Crystals of space group P2 compared by Debye temperature, longitudinal speed of sound, lattice parameter b and bulk modulus

The table below lists the Debye temperature, longitudinal speed of sound, lattice parameter b and bulk modulus of 8 crystals of space group P2, all calculated with MACE-MPA-0+D3(BJ) in MACE 0.3.16.

```
crystal    elastic Debye temperature (K)  longitudinal speed of sound (km/s)  b (Å)  bulk modulus (GPa)
K5NaSb2O8                         347.60                               4.922   7.45                57.0
La2TaNbO8                         404.68                               5.631   5.72               138.9
Sc2TaNbO8                         498.48                               6.652   5.73               166.3
Y2TaSbO8                          447.79                               5.708   5.54               129.4
In8As5P3                          234.86                               4.272   6.04                63.9
YScTa2O8                          325.73                               5.069   5.72               133.2
Al8As5P3                          407.63                               6.653   5.59                94.0
Y2TaNbO8                          456.30                               6.053   5.47               149.4
```

No crystal here exceeds Sc2TaNbO8 in Debye temperature, which reaches 498.48 K, and none falls below In8As5P3, at 234.86 K. The Debye temperature and the longitudinal speed of sound are broadly linked, in that crystals with a higher Debye temperature mostly show a higher longitudinal speed of sound. Compare Y2TaNbO8 and Al8As5P3: the Debye temperature is higher for Y2TaNbO8 (456.30 K, against 407.63 K), while the longitudinal speed of sound is lower (6.053 km/s, against 6.653 km/s). Of the crystals in the table, 3 contain niobium. Their mean Debye temperature is 453.15 K, against 352.72 K for the others. Consider Sc2TaNbO8 498.48 K, Y2TaNbO8 456.30 K, La2TaNbO8 404.68 K. As one element is replaced by the next heavier member of its group, the Debye temperature decreases each time.

It is worth keeping in mind that such calculations cannot tell whether every one of these crystals can be produced. Some of them are known only from theory.